## Properties of films that contain cadmium: minimum direct gap and surface energy

The table below gives the minimum direct gap and surface energy of 10 films that contain cadmium, all calculated with PBE in VASP 6.6.1.

| crystal | crystal structure | film | minimum direct gap (eV) | surface energy (J/m²) |
|---|---|---|---|---|
| CdHgTeS(11-20) | P3m1 | 8.9 Å | 1.1 | 0.08 |
| ZnCdHgTe3(010) | Imm2 | 4.6 Å | 1.5 | 0.13 |
| ZnCdSe2(11-20) | R3m | 4.2 Å | 2.1 | 0.20 |
| MgCdTe2(11-20) | P3m1 | 7.0 Å | 2.1 | 0.25 |
| Mg2CdHgTe4(010) | Cm | 7.0 Å | 1.6 | 0.25 |
| ZnCdSeS(11-20) | R3m | 6.1 Å | 1.8 | 0.26 |
| BaCd2BiSb(11-20) | P3m1 | 9.9 Å | 0.4 | 0.35 |
| SrCd2Sb2(11-20) | P-3m1 | 9.6 Å | 0.6 | 0.43 |
| Zn4CdS5(100) | I-4m2 | 5.9 Å | 2.0 | 0.43 |
| CaCdF4(100) | Pmmn | 3.9 Å | 4.1 | 0.45 |

At one end of the range stands CaCdF4(100), with a surface energy of 0.45 J/m². At the other stands CdHgTeS(11-20), with 0.08 J/m². No consistent connection between the surface energy and the minimum direct gap can be seen among these crystals. The 3 crystals that contain mercury have a mean surface energy of 0.15 J/m², against 0.34 J/m² for the others.